We calculated the formation energy and net spin moment per atom of 8 crystals of space group P2/c with PBE in VASP 6.6.1, and the table summarizes the results.

```
crystal   formation energy (eV/atom)  net moment per atom (μB)
MnMoO4                         -1.88                       0.8
Mn2SO4                         -0.86                       1.4
ScCr2Si2                       -0.40                       0.0
ScCr2Ge2                       -0.25                       0.0
MnMoN                          -0.24                       0.7
HfCr2Ge2                       -0.21                       0.0
Fe3NiPt                        -0.06                       1.8
CoNiCu2                         0.05                       0.5
```

The formation energy ranges from -1.88 eV/atom for MnMoO4 to 0.05 eV/atom for CoNiCu2. The net spin moment per atom and the formation energy do not appear to be related in any clear way for these crystals. Averaged over the 3 crystals that contain manganese, the formation energy is -0.99 eV/atom. For the remaining crystals the mean is -0.17 eV/atom.